Minimum direct gaps for crystals that contain oxygen

Below are the minimum direct gaps of 8 crystals that contain oxygen. These were computed, not measured. We used LDA as run in FLEUR. The crystal structures had been relaxed with PBE before these calculations. We did not calculate the mean atomic mass. We read it off the chemical formula.

| crystal | structure | mean atomic mass (u) | minimum direct gap (eV) |
|---|---|---|---|
| ZnO | P4_2/mnm | 40.69 | 0.67 |
| Ba2TiPbO6 | Fm-3m | 62.57 | 1.23 |
| MgZnO2 | R3m | 30.42 | 1.57 |
| LaNbO4 | P-4m2 | 49.30 | 2.05 |
| BaSrHfTiO6 | F-43m | 54.73 | 2.35 |
| BaTiO3 | R3m | 46.64 | 2.98 |
| KNbO3 | Amm2 | 36.00 | 3.01 |
| BaHfAl2O6 | R32 | 46.58 | 3.06 |

The minimum direct gap was largest for BaHfAl2O6 (3.06 eV) and smallest for ZnO (0.67 eV). We looked for a link between mean atomic mass and minimum direct gap. The table showed none that was clear.